This table covers 8 crystals that contain cadmium. For each crystal it gives the transverse speed of sound, longitudinal speed of sound and formation energy. The values come from calculations with optB88-vdW in SIESTA.

```json
[
  {"crystal": "LaCd (CsCl type)", "transverse speed of sound (km/s)": 1.64, "longitudinal speed of sound (km/s)": 3.334, "formation energy (eV/atom)": -0.343},
  {"crystal": "CdTe (wurtzite)", "transverse speed of sound (km/s)": 1.38, "longitudinal speed of sound (km/s)": 3.100, "formation energy (eV/atom)": -0.381},
  {"crystal": "CdHgS2 (P3m1)", "transverse speed of sound (km/s)": 1.49, "longitudinal speed of sound (km/s)": 3.510, "formation energy (eV/atom)": -0.575},
  {"crystal": "CdS (rock salt)", "transverse speed of sound (km/s)": 2.53, "longitudinal speed of sound (km/s)": 4.651, "formation energy (eV/atom)": -0.749},
  {"crystal": "CdS (wurtzite)", "transverse speed of sound (km/s)": 1.84, "longitudinal speed of sound (km/s)": 4.127, "formation energy (eV/atom)": -0.805},
  {"crystal": "ZnCd3O4 (Pm-3m)", "transverse speed of sound (km/s)": 2.80, "longitudinal speed of sound (km/s)": 5.528, "formation energy (eV/atom)": -1.460},
  {"crystal": "Zn3CdO4 (Pm-3m)", "transverse speed of sound (km/s)": 3.09, "longitudinal speed of sound (km/s)": 6.054, "formation energy (eV/atom)": -1.601},
  {"crystal": "CaCdPF (P4/nmm)", "transverse speed of sound (km/s)": 2.55, "longitudinal speed of sound (km/s)": 4.763, "formation energy (eV/atom)": -1.956}
]
```

- Compare the formation energy with the longitudinal speed of sound. Where the formation energy is higher, the longitudinal speed of sound tends to be lower.
- An exception is LaCd. Its formation energy of -0.343 eV/atom is higher than the -0.381 eV/atom of CdTe. Its longitudinal speed of sound of 3.334 km/s is higher than the 3.100 km/s of CdTe.
- No crystal in the table has a formation energy above that of LaCd, which is -0.343 eV/atom. No crystal has one below that of CaCdPF, which is -1.956 eV/atom.